### Films that contain aluminium and their calculated surface energy, ionisation energy, electron affinity and minimum direct gap

Using VASP 6.6.1 with PBE, the surface energy, ionisation energy, electron affinity and minimum direct gap were calculated for 12 films that contain aluminium, and the results are collected below.

```
crystal           crystal structure    film  surface energy (J/m²)  ionisation energy (eV)  electron affinity (eV)  minimum direct gap (eV)
ScAl2N3(0001)                 P-3m1  12.7 Å                    0.7                    4.06                    1.42                      2.9
RbAlO2(010)                  Pna2_1   8.0 Å                    1.0                    4.55                    1.79                      2.8
ScAlN2(11-20)                   R3m   6.6 Å                    1.4                    4.29                    2.35                      1.9
AlBiO3(11-20)                   R3c   5.4 Å                    0.7                    5.09                    2.64                      2.5
Al2PN(11-20)                    R3m   3.5 Å                    0.4                    5.86                    3.24                      2.8
LaAl2BiO6(100)                I-42m  10.7 Å                    1.1                    6.08                    3.48                      2.7
AlGa2As2P(100)                 Imm2   4.0 Å                    0.5                    5.46                    3.66                      1.9
AlP(11-20)                 wurtzite  11.7 Å                    0.8                    5.76                    3.88                      1.9
Al2Ga3SbAs4(010)               Imm2   8.3 Å                    0.6                    4.81                    3.98                      0.9
AlIn4P5(100)                   Imm2   6.2 Å                    0.7                    5.35                    4.57                      0.9
AlGa4P5(100)                   Imm2   5.8 Å                    0.8                    5.48                    4.95                      0.8
AlInO3(001)                    C2/m   5.9 Å                    1.2                    6.44                    5.41                      1.0
```

The largest electron affinity in the table belongs to AlInO3(001) (5.41 eV). The smallest belongs to ScAl2N3(0001) (1.42 eV). Minimum direct gap and electron affinity broadly run against each other in this set, with a larger minimum direct gap usually matched by a smaller electron affinity. LaAl2BiO6(100) and ScAlN2(11-20) run against this tendency. The minimum direct gap of LaAl2BiO6(100) is larger (2.7 eV against 1.9 eV), yet its electron affinity is larger (3.48 eV against 2.35 eV). The 3 crystals that contain nitrogen have a mean electron affinity of 2.34 eV, compared with 3.82 eV for the rest.